Results for crystals of three elements: elastic constant C33 and formation energy

The following table contains 11 crystals of three elements. For each, the elastic constant C33 and formation energy were computed with MACE-MPA-0 in MACE.

\begin{tabular}{lrr}
\hline
crystal & C33 (GPa) & formation energy (eV/atom) \\
\hline
Hf2WC3 (I4/mmm) & 693 & -0.6347 \\
Hf4VC5 (I4/mmm) & 568 & -0.8216 \\
ErCo4Si (P-6m2) & 263 & -0.3803 \\
GaCuS2 (R-3m) & 258 & -0.3867 \\
Co3Ni4Sn4 (P3m1) & 238 & -0.0517 \\
TiAlRu (I4mm) & 198 & -0.6383 \\
NdYO3 (P3m1) & 149 & -3.5589 \\
Mn3Fe3Sn2 (P-6m2) & 125 & 0.0830 \\
Y3Zn2Ag (P4/mmm) & 88 & -0.3657 \\
Li7AgO4 (R-3m) & 77 & -1.4450 \\
HfSn3Se8 (I-42m) & 54 & -0.4151 \\
\hline
\end{tabular}

- At the two ends of the range in formation energy are NdYO3, with -3.5589 eV/atom, and Mn3Fe3Sn2, with 0.0830 eV/atom.
- Sorting the crystals by elastic constant C33 does not bring out any consistent trend in the formation energy.
- The 3 crystals that contain tin have a mean formation energy of -0.1279 eV/atom, compared with -1.0289 eV/atom for the remaining ones.